**Minimum direct gaps of crystals that contain sulfur**

Calculated with PBE+rVV10L in VASP: minimum direct gaps of 14 crystals that contain sulfur. The crystal structures were relaxed beforehand with PBE+D3(BJ). The formula alone gives the mean atomic mass. It is not an output of the calculations.

```
crystal   structure  minimum direct gap (eV)  mean atomic mass (u)
Hf2Se3S          Cm                    0.398                 104.3
W3MoSe7S       P3m1                    1.210                 102.7
W2SeS3       P2_1/m                    1.310                  90.5
W2SeS3       Pmc2_1                    1.317                  90.5
Hf2SeS3        P3m1                    1.359                  88.7
In8Se5S3       P3m1                    0.418                  88.1
WMoSe2S2         Cm                    1.056                  83.6
Sn3Se4S2       C2/m                    0.668                  81.8
Mo2Se3S        P3m1                    1.223                  76.8
SnSeS            Cm                    0.874                  76.6
SnSeS        P2_1/m                    0.747                  76.6
Sn2SeS3        P3m1                    1.030                  68.8
Sb2S3          C2/m                    0.841                  67.9
ZrHfS4         C2/m                    0.707                  66.3
```

No clear link between minimum direct gap and mean atomic mass appears here. The minimum direct gap of W3MoSe7S (1.210 eV) hardly differs from that of Mo2Se3S (1.223 eV). Their mean atomic mass, at 102.7 u and 76.8 u, differs a good deal.